## Table of density and net spin moment per atom for crystals that contain sulfur

Listed here are 6 crystals that contain sulfur with their density and net spin moment per atom, as calculated with LDA in SIESTA.

```
crystal	density (g/cm³)	net moment per atom (μB)
MnZnCdS3 (Imm2)	4.3	0.83
NaCrS2 (R-3m)	3.5	0.75
Li2MnSnS4 (I-42m)	3.2	0.62
VSnSe2S2 (P3m1)	5.3	0.18
CrAuS2 (R-3m)	7.5	0.00
MnAuS2 (R-3m)	8.2	0.00
```

A larger net spin moment per atom mostly goes with a lower density in this table. The density of MnZnCdS3 is higher than that of Li2MnSnS4 (4.3 g/cm³ against 3.2 g/cm³), even though MnZnCdS3 has the larger net spin moment per atom (0.83 μB against 0.62 μB).

With LDA, volumes tend to come out slightly smaller than measured ones, which makes the densities slightly too high. Not all of these crystals need be possible to make, and calculations of this kind cannot settle the question. Some exist only on paper.